Calculations with MS2 in VASP 6.6.1 supply the volumes per atom of the 10 crystals that contain sulfur gathered in the following table. Only the mean atomic mass was not calculated, since it follows directly from the formula.

| crystal | structure | mean atomic mass (u) | volume per atom (Å³) |
|---|---|---|---|
| YS | rock salt | 60.5 | 20.892 |
| CdHgSeS | Pmm2 | 106.0 | 27.322 |
| Mg4HfTiS8 | P222_1 | 41.4 | 20.679 |
| MnS | R-3m | 43.5 | 16.885 |
| Hg5Te2Se2S | Imm2 | 144.8 | 30.587 |
| GeS2 | I-42d | 45.6 | 24.202 |
| CoCu2SnS4 | Fmm2 | 54.1 | 19.330 |
| PbS | rock salt | 119.6 | 26.030 |
| Zn2SeS | P-4m2 | 60.4 | 20.918 |
| Cd4Te2SeS | P3m1 | 102.0 | 30.656 |

Between MnS and Cd4Te2SeS lies the full spread in volume per atom, from 16.885 Å³ to 30.656 Å³. A higher mean atomic mass is, for the most part, accompanied by a larger volume per atom. For YS, the mean atomic mass of 60.5 u exceeds the 45.6 u of GeS2, yet its volume per atom is smaller, 20.892 Å³ against 24.202 Å³, contrary to the trend. Among the 4 crystals that contain selenium, the mean volume per atom is 27.371 Å³, compared with 21.336 Å³ for the remaining ones.